## Crystals that contain copper: minimum optical phonon frequency, Drude plasma energy and basal-plane phonon-limited resistivity at 300 K

The table lists minimum optical phonon frequency, Drude plasma energy and basal-plane phonon-limited resistivity at 300 K for 15 crystals that contain copper, calculated with PBEsol in the unnamed plane-wave code. The mean atomic mass is derived from the formula rather than computed.

| crystal | min. optical phonon at Γ (cm⁻¹) | Drude plasma energy (eV) | basal-plane phonon-limited resistivity at 300 K (μΩ cm) | mean atomic mass (u) |
|---|---|---|---|---|
| Cu2AgPt (I-4m2) | 134.5 | 6.6 | 3.4 | 108 |
| CuPtIrRu (P4mm) | 99.8 | 5.9 | 6.8 | 138 |
| CuAgSb2 (P-3m1) | 73.9 | 7.1 | 14.5 | 104 |
| CuAg3 (I4/mmm) | 111.3 | 8.9 | 2.1 | 97 |
| NiCuRu (P3m1) | 114.9 | 6.1 | 12.4 | 74 |
| Cu2Ir (CdI2 type) | 93.0 | 6.6 | 9.6 | 106 |
| CuO (P4_2/mmc) | 175.6 | 3.7 | 42.8 | 40 |
| Cu2Mo (P6/mmm) | 82.0 | 5.4 | 25.8 | 74 |
| TaCuW2 (P4mm) | 115.9 | 3.9 | 15.1 | 153 |
| CuPt (WC type) | 98.5 | 6.9 | 3.5 | 129 |
| Cu3AgPt2 (P3m1) | 39.1 | 6.9 | 3.0 | 115 |
| InCuPd2 (P3m1) | 69.8 | 5.5 | 9.4 | 98 |
| Ta2AlCu (P4/mmm) | 93.3 | 4.9 | 22.0 | 113 |
| CuRuW2 (I4/mmm) | 84.0 | 5.1 | 36.8 | 133 |
| Cu2SnSb (P-6m2) | 102.7 | 7.2 | 8.0 | 92 |

In most cases, the Drude plasma energy decreases as the basal-plane phonon-limited resistivity at 300 K increases. An exception: the basal-plane phonon-limited resistivity at 300 K of CuAgSb2 is higher than that of CuPtIrRu (14.5 μΩ cm against 6.8 μΩ cm), whereas its Drude plasma energy is higher (7.1 eV against 5.9 eV). The mean Drude plasma energy is 7.4 eV for the 4 crystals that contain silver and 5.6 eV for the remainder. The Drude plasma energy ranges from 3.7 eV for CuO to 8.9 eV for CuAg3.